**Values of Poisson's ratio and basal-plane phonon-limited resistivity at 300 K in a set of crystals that contain carbon**

All entries in the table come from PBEsol calculations in the unnamed code and give the Poisson's ratio and basal-plane phonon-limited resistivity at 300 K of 15 crystals that contain carbon.

| crystal | structure | Poisson's ratio | basal-plane phonon-limited resistivity at 300 K (μΩ cm) |
|---|---|---|---|
| NbAlMoC | P-6m2 | 0.2312 | 15.31 |
| TaMo2CN2 | P-6m2 | 0.2293 | 15.36 |
| HfTiCN | P4mm | 0.2001 | 16.09 |
| Zr2TaC2N | P-3m1 | 0.2226 | 16.19 |
| Hf2TaC3 | P-3m1 | 0.1963 | 18.29 |
| Hf2TiC3 | I4/mmm | 0.2025 | 20.27 |
| ZrTiC2 | I4_1/amd | 0.2189 | 21.18 |
| TaNb2MoC2 | P3m1 | 0.2872 | 22.74 |
| Ta2V2CN | P3m1 | 0.2803 | 23.20 |
| Nb4Si2CN | P-3m1 | 0.2976 | 25.60 |
| TaVC2 | R3m | 0.3536 | 28.05 |
| Mo2GeC | P-6m2 | 0.2573 | 28.22 |
| V2W3C5 | P-6m2 | 0.2458 | 30.83 |
| NbMoSiC | P-6m2 | 0.2959 | 38.54 |
| Zr2Nb2CN | P4mm | 0.3101 | 40.92 |

Crystals with a higher Poisson's ratio tend to have a higher basal-plane phonon-limited resistivity at 300 K as well. Exceptions exist. One is NbAlMoC, whose Poisson's ratio of 0.2312 is higher than the 0.1963 of Hf2TaC3, while its basal-plane phonon-limited resistivity at 300 K of 15.31 μΩ cm is lower than the 18.29 μΩ cm of Hf2TaC3. Nb4Si2CN and NbMoSiC have nearly the same Poisson's ratio, 0.2976 and 0.2959, but their basal-plane phonon-limited resistivity at 300 K differs clearly, 25.60 μΩ cm against 38.54 μΩ cm.